**Results for point defects in crystals that contain tin: gap between filled and empty levels and maximum atomic spin moment**

The table lists gap between filled and empty levels and maximum atomic spin moment for 7 point defects in crystals that contain tin, calculated with r2SCAN+rVV10 in the unnamed code. These calculations use structures previously relaxed with PBE.

| crystal | crystal structure | defect | gap between filled and empty levels (eV) | max. spin moment of an atom (μB) |
|---|---|---|---|---|
| Ba2SrZr2SnO9 | Cmmm | N-doped, cell of 30 atoms | 1.22 | 0.6 |
| Mg2SnO4 | Imma | Al-doped, cell of 28 atoms | 0.00 | 0.2 |
| Cs2SnI6 | Fm-3m | S-doped, cell of 36 atoms | 0.00 | 0.4 |
| Cs2SnI3Br3 | Fmm2 | Te-doped, cell of 36 atoms | 0.49 | 0.4 |
| Ba2TiSnO6 | Pmm2 | Fe-doped, cell of 40 atoms | 0.92 | 3.0 |
| SnS2 | Fd-3m | Al-doped, cell of 24 atoms | 0.00 | 0.1 |
| Na2CoSnO4 | C2/m | Sn vacancy, cell of 31 atoms | 0.92 | 2.8 |

The gap between filled and empty levels and the maximum atomic spin moment tend to rise together, with some exceptions. N-doped Ba2SrZr2SnO9 and Fe-doped Ba2TiSnO6 run against this: N-doped Ba2SrZr2SnO9 has the larger gap between filled and empty levels (1.22 eV against 0.92 eV), yet its maximum atomic spin moment is smaller, 0.6 μB against 3.0 μB.